# Table of films that contain nitrogen with electron affinity, mean nearest-neighbour distance and ionisation energy

What follows is a table of 10 films that contain nitrogen. The electron affinity, mean nearest-neighbour distance and ionisation energy in it were calculated at the PBEsol level with SIESTA 5.4.2.

```
crystal	crystal structure	film	electron affinity (eV)	mean nearest-neighbour distance (Å)	ionisation energy (eV)
Ca2NCl(11-20)	P-3m1	3.6 Å	0.692	2.29	2.029
ScN(110)	rock salt	9.6 Å	2.691	2.11	3.006
Li3N(11-20)	P6/mmm	12.6 Å	2.712	1.98	3.357
ScAlN2(110)	P4/mmm	8.6 Å	2.289	2.07	3.540
Li2Zn3InN3(110)	–	10 Å, In at the surface	3.021	2.09	4.101
AlInSbN(11-20)	P3m1	3.9 Å	3.482	2.08	4.995
InN(10-10)	wurtzite	12.4 Å	4.904	2.13	5.247
Ga2PN(11-20)	R3m	3.5 Å	3.262	1.98	5.687
TaSeN(010)	P2_1/c	11.5 Å	5.860	2.19	5.903
Zn2NCl(010)	Pna2_1	10.9 Å	3.849	1.99	6.185
```

There is a general tendency for the ionisation energy to be higher when the electron affinity is larger, but it is a tendency, not a strict rule. For ScN(110) and ScAlN2(110), the electron affinity is 2.691 eV and 2.289 eV, and the ionisation energy is 3.006 eV and 3.540 eV. Here the crystal with the larger electron affinity has the lower ionisation energy, against the tendency.